For 12 crystals that contain magnesium, the minimum direct gaps were determined by calculation. The method was LAK and the code was VASP 6.6.1. All structures had been optimised with PBE before the present calculations. The column for mean atomic mass is taken from the formula and is not a result of the calculations.

| crystal | structure | mean atomic mass (u) | minimum direct gap (eV) |
|---|---|---|---|
| Mg6Se5S | P3m1 | 47.73 | 3.7 |
| BaSrMgTeO6 | F-43m | 47.28 | 2.9 |
| MgCdS2 | P3m1 | 50.21 | 2.8 |
| MgZn2SeS2 | P3m1 | 49.69 | 2.6 |
| MgZnSe2 | P3m1 | 61.91 | 2.5 |
| MgZn2Se3 | P3m1 | 65.33 | 2.4 |
| MgZnIn4O8 | F-43m | 48.35 | 2.3 |
| SrMg2Sb2 | P-3m1 | 75.95 | 2.1 |
| MgCdTe2 | R3m | 97.98 | 2.0 |
| MgCd3Te4 | P3m1 | 108.99 | 1.6 |
| MgPb4Se4S | I4mm | 120.10 | 1.3 |
| MgZn3HgSe5 | R3m | 81.59 | 1.0 |

In broad terms, the mean atomic mass tends to be lower where the minimum direct gap is larger. One exception is MgCdS2 relative to MgZnIn4O8. The minimum direct gap is 2.8 eV for MgCdS2 and 2.3 eV for MgZnIn4O8, but the mean atomic mass of MgCdS2, 50.21 u, is higher than the 48.35 u of MgZnIn4O8. The minimum direct gap is largest for Mg6Se5S, at 3.7 eV, and smallest for MgZn3HgSe5, at 1.0 eV.

It should be borne in mind that such calculations cannot show whether every crystal considered here can be made, and some are purely hypothetical.